### Crystals of space group Fmmm and their calculated degree of spin polarisation near the Fermi level and maximum atomic spin moment

This entry collects the degree of spin polarisation near the Fermi level and maximum atomic spin moment of 10 crystals of space group Fmmm. The values are results of PBEsol calculations performed with FLEUR.

```
crystal    degree of spin polarisation (%)  max. spin moment of an atom (μB)
AlCoCu                               52.04                             1.230
Co7Ir                                36.74                             1.683
Co7Rh                                60.51                             1.756
Mn2Fe3                               46.70                             2.063
MnFe2                                42.85                             2.067
Fe3Co2                               32.68                             2.408
Fe2Co                                27.45                             2.479
Fe2Co3Ni3                            59.20                             2.667
Fe2Co3Pt3                            51.99                             2.861
Fe2Co3Pd3                            67.75                             2.901
```

The maximum atomic spin moment and the degree of spin polarisation near the Fermi level do not appear to be related in any systematic way here. Of the crystals in the table, Fe2Co3Pd3 has the highest degree of spin polarisation near the Fermi level, at 67.75 %, and Fe2Co the lowest, at 27.45 %.